We calculated the formation energy, mean nearest-neighbour distance and elastic constant C44 of 16 crystals of three elements with PET-MAD-S 1.6+D3(BJ), using UPET, and collected the results in the table below.

```
crystal    structure  formation energy (eV/atom)  mean nearest-neighbour distance (Å)  C44 (GPa)
ZnSiN2          P3m1                     -0.7325                                1.772      83.27
LiGaS2         I-42d                     -1.2765                                2.308      36.40
Zn3HgS4         P3m1                     -0.8321                                2.346      20.70
GaInS2          P3m1                     -0.7670                                2.432      11.38
CdGeAs2        I-42d                     -0.1378                                2.485      39.23
Mg3Se2S         P3m1                     -1.5461                                2.499      15.28
Zn3Te2S        I-4m2                     -0.6790                                2.499      37.89
Mg2BrCl3        P3m1                     -2.1406                                2.530       7.89
WTeSe          P-6m2                     -0.3296                                2.629       9.49
Sn2Se3S         P3m1                     -0.4668                                2.670       9.44
In2TeSe         P3m1                     -0.5472                                2.741      10.52
MgSn2Br6       P-31m                     -1.2361                                2.756      19.51
Hg4Te3Se         R3m                     -0.1940                                2.767       7.92
Cd3Hg2Te5        R3m                     -0.4028                                2.821       8.50
Mg2AgSb      Heusler                     -0.1480                                2.982      11.04
CaPb3I8        P-3m1                     -1.2824                                3.178       4.91
```

Crystals with a larger mean nearest-neighbour distance tend to have a lower elastic constant C44. Mg2AgSb and Mg2BrCl3 are an exception. Mg2AgSb has a larger mean nearest-neighbour distance than Mg2BrCl3 (2.982 Å and 2.530 Å), but a higher elastic constant C44 (11.04 GPa and 7.89 GPa).

MgSn2Br6 and WTeSe break the pattern too. With 2.756 Å, MgSn2Br6 has the larger mean nearest-neighbour distance of the two, while WTeSe has 2.629 Å. Even so, MgSn2Br6 has the higher elastic constant C44: 19.51 GPa, compared with 9.49 GPa for WTeSe. In the table, 3 crystals contain zinc. Their mean elastic constant C44 is 47.29 GPa, compared with 14.73 GPa for the rest.